The table below gives effective hole mass and band gap for 7 crystals of space group Pm, calculated with PW91 using SIESTA. The mean atomic mass is included for reference. It follows from the formula and involves no calculation of the crystal.

```
crystal,mean atomic mass (u),hole mass (mₑ),band gap (eV)
Al2GaSb2As,73.7,0.26,0.337
ZnCdHg2S4,88.4,0.17,0.449
TaNbV2O10,38.3,2.47,1.598
Cs2SnPbBr3Cl3,93.8,0.21,1.331
ZnHgSeSO8,42.1,2.88,1.612
BaCaTi2O6,36.9,1.26,2.192
Ga5In3N8,50.3,0.22,0.630
```

ZnHgSeSO8 has the largest effective hole mass in the table, at 2.88 mₑ. The smallest effective hole mass belongs to ZnCdHg2S4, at 0.17 mₑ. Across the table, a higher mean atomic mass tends to go with a smaller effective hole mass. ZnHgSeSO8 and BaCaTi2O6 go against this tendency. ZnHgSeSO8 has the higher mean atomic mass of the two (42.1 u against 36.9 u), yet its effective hole mass (2.88 mₑ) is larger than that of BaCaTi2O6 (1.26 mₑ). The mean effective hole mass is 2.20 mₑ among the 3 crystals that contain oxygen and 0.21 mₑ among the others.

Keep in mind that PW91 usually gives band gaps below the measured ones.